Below are the minimum direct gap, ionisation energy and mean nearest-neighbour distance of 12 films with (110) faces. All values come from PBE calculations run in VASP 6.6.1.

<table>
<tr><th>crystal</th><th>crystal structure</th><th>film</th><th>minimum direct gap (eV)</th><th>ionisation energy (eV)</th><th>mean nearest-neighbour distance (Å)</th></tr>
<tr><td>SiO2(110)</td><td>I-42d</td><td>7.1 Å</td><td>3.60</td><td>8.1</td><td>1.59</td></tr>
<tr><td>InAs(110)</td><td>–</td><td>13 Å, As at the surface</td><td>0.49</td><td>4.9</td><td>2.66</td></tr>
<tr><td>Mg7Zn2O9(110)</td><td>–</td><td>14 Å, Zn at the surface</td><td>1.29</td><td>5.7</td><td>2.09</td></tr>
<tr><td>InP(110)</td><td>zinc blende</td><td>16.8 Å</td><td>0.88</td><td>5.2</td><td>2.56</td></tr>
<tr><td>ZnS(110)</td><td>zinc blende</td><td>3.9 Å</td><td>2.82</td><td>6.1</td><td>2.27</td></tr>
<tr><td>SnS(110)</td><td>Pnma</td><td>5.7 Å</td><td>1.13</td><td>5.3</td><td>2.52</td></tr>
<tr><td>KNaCl2(110)</td><td>–</td><td>8 Å, K at the surface</td><td>4.35</td><td>5.6</td><td>2.85</td></tr>
<tr><td>GaN(110)</td><td>zinc blende</td><td>9.7 Å</td><td>1.53</td><td>5.8</td><td>1.92</td></tr>
<tr><td>B3AsP2(110)</td><td>–</td><td>10 Å, As at the surface</td><td>1.68</td><td>5.2</td><td>1.94</td></tr>
<tr><td>Ga2SbP(110)</td><td>–</td><td>9 Å, P at the surface</td><td>0.47</td><td>4.9</td><td>2.49</td></tr>
<tr><td>BAs(110)</td><td>zinc blende</td><td>15.3 Å</td><td>1.43</td><td>5.1</td><td>2.06</td></tr>
<tr><td>InN(110)</td><td>zinc blende</td><td>5.4 Å</td><td>0.77</td><td>5.1</td><td>2.11</td></tr>
</table>

- The minimum direct gap and the ionisation energy tend to rise together: a larger minimum direct gap usually goes with a higher ionisation energy.
- The tendency does not hold for B3AsP2(110) and Mg7Zn2O9(110). Although the minimum direct gap of B3AsP2(110), 1.68 eV, is larger than that of Mg7Zn2O9(110), 1.29 eV, its ionisation energy of 5.2 eV is lower than the 5.7 eV of Mg7Zn2O9(110).
- KNaCl2(110) and ZnS(110) also break the tendency: KNaCl2(110) has the larger minimum direct gap (4.35 eV against 2.82 eV), yet its ionisation energy is lower (5.6 eV against 6.1 eV).